### A table of volume per atom and density for crystals that contain nitrogen

We calculated the volume per atom and density of 7 crystals that contain nitrogen with MS2, using VASP, and list them in the table. The column with the mean atomic mass comes from the formula of each crystal, not from the calculations.

```
crystal     structure  volume per atom (Å³)  density (g/cm³)  mean atomic mass (u)
ScAlN2          P-4m2                 12.43              3.3                 24.99
CrN            I4/mmm                  8.91              6.2                 33.00
GaIn3N4            Pc                 14.42              6.8                 58.78
Nb4N2O          P-6m2                 12.55              7.9                 59.38
Zr2HfNb2N5       I4mm                 11.31              9.1                 61.68
ZrWN2             P-6                 11.58             10.9                 75.77
Zr2HfW3N6          P3                 11.52             12.0                 83.04
```

Among these crystals, CrN has the smallest volume per atom, 8.91 Å³, and GaIn3N4 the largest, 14.42 Å³. Knowing the volume per atom of one of these crystals tells us little about its density.

Density follows directly from two quantities, the mean atomic mass and the volume per atom: it is the first divided by the second, and with u and Å³ as units the result times 1.6605 is the density in g/cm³. For ScAlN2 and Nb4N2O, the volumes per atom nearly agree at 12.43 Å³ and 12.55 Å³, while the densities, 3.3 g/cm³ and 7.9 g/cm³, are clearly apart.